### Computed change in volume per atom and distance to the site's neighbours for point defects in crystals that contain silver

Calculations with SevenNet-0 in SevenNet 0.13.0 supply the change in volume per atom and distance to the site's neighbours of 11 point defects in crystals that contain silver, which the following table sets side by side.

```
crystal    crystal structure                                                             defect  change in volume (%)  mean distance to neighbours (Å)
GaInAg2O4              P-6m2                                                            4.17% N                   0.4                            2.054
Sc2TiAgN4              P-6m2                                                              25% C                   2.2                            2.215
AgI                    I-4m2  Se-doped, +3% biaxial strain in the (001) plane, cell of 32 atoms                  −0.9                            2.569
AlAgSnTe4                I-4                                         Si-doped, cell of 35 atoms                  −0.2                            2.569
Ag3AsS4               Pmn2_1                                                           12.5% Bi                   1.0                            2.574
Al6CuAg               P4/mmm                                         Pt-doped, cell of 32 atoms                   0.3                            2.796
AgPt                    R-3m                                                           6.25% Li                  −1.0                            2.815
Cu5AgSn2                Pmm2                                                             25% Cd                  −0.5                            2.829
AgPtBi2                P-3m1                                         Mg-doped, cell of 36 atoms                  −1.0                            2.853
Ag                       fcc                                                           6.25% Fe                  −1.4                            2.897
CuAg2Sn                 Pmmn                                                             25% In                  −0.5                            2.928
```

Where the distance to the site's neighbours is larger, the change in volume per atom tends to be smaller. The trend does not hold for CuAg2Sn with 25% In and AgPt with 6.25% Li. The distance to the site's neighbours of CuAg2Sn with 25% In (2.928 Å) exceeds that of AgPt with 6.25% Li (2.815 Å), while the change in volume per atom of CuAg2Sn with 25% In (−0.5 %) is larger than the −1.0 % of AgPt with 6.25% Li. With a distance to the site's neighbours of 2.569 Å against 2.574 Å, Se-doped AgI and Ag3AsS4 with 12.5% Bi look alike, yet their changes in volume per atom differ clearly: −0.9 % for Se-doped AgI, 1.0 % for Ag3AsS4 with 12.5% Bi.